### Volume per atom, effective electron mass, formation energy and density of crystals of three elements

The volume per atom, effective electron mass, formation energy and density of 8 crystals of three elements follow. They were calculated with VASP, using PBE.

```
crystal   structure  volume per atom (Å³)  electron mass (mₑ)  formation energy (eV/atom)  density (g/cm³)
GaHO2        Pmn2_1                   8.2               0.276                       -1.53            5.175
Hf2GeO6       P-3m1                  10.4               0.743                       -2.61            9.299
Si4GeC5        P3m1                  10.8               0.370                       -0.13            3.757
Al2InN3        Imm2                  12.2               0.224                       -0.86            4.783
La2NiO4      I4/mmm                  13.5               0.589                       -2.62            7.050
Hf3Si3N8         Pm                  13.6               0.635                       -1.17            6.382
Al4As3P        P3m1                  22.8               0.342                       -0.51            3.305
Sc2PbSe4       Pnma                  25.1               0.603                       -1.36            5.794
```

Of all entries, Hf2GeO6 has the highest density: 9.299 g/cm³. At the other end is Al4As3P, with 3.305 g/cm³. In most cases a higher formation energy goes with a lower density. This is a tendency, not a law. Compare Hf3Si3N8 and GaHO2. The formation energy of Hf3Si3N8 is higher: -1.17 eV/atom against -1.53 eV/atom. But its density is higher: 6.382 g/cm³ against 5.175 g/cm³. Split the table. The 3 crystals that contain oxygen average 7.175 g/cm³ in density. The others average 4.804 g/cm³.